Table of crystals of space group P1 that contain chlorine with their band gap, lattice parameter a, density and lattice parameter b

Here we compare 11 crystals of space group P1 that contain chlorine by their band gap, lattice parameter a, density and lattice parameter b. All values come from calculations with PBE+D3(BJ) in VASP 6.6.1.

| crystal | band gap (eV) | a (Å) | density (g/cm³) | b (Å) |
|---|---|---|---|---|
| Ti2Br3Cl5 | 1.976 | 6.02 | 3.195 | 6.270 |
| TiBrCl3 | 2.003 | 6.03 | 3.002 | 6.938 |
| HfTiBrCl7 | 2.173 | 6.14 | 3.446 | 6.320 |
| ZrHf2TiCl16 | 2.469 | 6.27 | 3.302 | 7.352 |
| ZrHfBr3Cl5 | 3.087 | 6.29 | 3.870 | 6.486 |
| YTaBr3Cl5 | 1.409 | 6.32 | 3.796 | 6.344 |
| Mg2Zn2Br3Cl5 | 3.684 | 6.37 | 3.535 | 7.294 |
| ZrHfBr6Cl2 | 2.864 | 6.45 | 4.370 | 6.609 |
| ZrHfBr7Cl | 2.772 | 6.45 | 4.521 | 6.619 |
| ZrBr3Cl | 2.753 | 6.46 | 3.890 | 6.619 |
| Zr2Br7Cl | 2.775 | 6.46 | 4.048 | 6.625 |

Of all entries, ZrHfBr7Cl has the highest density, at 4.521 g/cm³, and TiBrCl3 the lowest density, at 3.002 g/cm³. As a rule, the density is higher where the lattice parameter a is larger. Compare Mg2Zn2Br3Cl5 with ZrHfBr3Cl5: the lattice parameter a is 6.37 Å for Mg2Zn2Br3Cl5 and 6.29 Å for ZrHfBr3Cl5, while the density is 3.535 g/cm³ and 3.870 g/cm³. So the crystal with the larger lattice parameter a here has the lower density.